Table of minimum optical phonon frequency, formation energy, maximum zone-centre phonon frequency without LO shift and volume per atom, crystals of space group I4/mmm

This table holds calculated minimum optical phonon frequency, formation energy, maximum zone-centre phonon frequency without LO shift and volume per atom for 7 crystals of space group I4/mmm. The method was PET-OMat-S, and the program was UPET.

| crystal | min. optical phonon at Γ (cm⁻¹) | formation energy (eV/atom) | max. phonon at Γ, no LO shift (cm⁻¹) | volume per atom (Å³) |
|---|---|---|---|---|
| Ag2PdH4 | -343.60 | 0.154 | 1667 | 10.685 |
| Na2PdI6 | -64.02 | -0.667 | 208 | 37.646 |
| CaPt2P2 | -61.24 | -0.757 | 326 | 17.338 |
| VSi3 | 71.37 | 0.113 | 316 | 13.053 |
| LuNi2Ge2 | 76.13 | -0.635 | 265 | 15.726 |
| ThAl8Fe4 | 106.58 | -0.408 | 349 | 15.001 |
| Ta2Nb2C3 | 139.73 | -0.614 | 710 | 12.674 |

In most cases, where the volume per atom is larger, the formation energy is lower. Na2PdI6 goes against this. Its volume per atom is larger than that of CaPt2P2 (37.646 Å³ against 17.338 Å³). Yet its formation energy is higher (-0.667 eV/atom against -0.757 eV/atom). In this table, imaginary frequencies are written as negative numbers. A structure with an imaginary frequency is not stable in this form.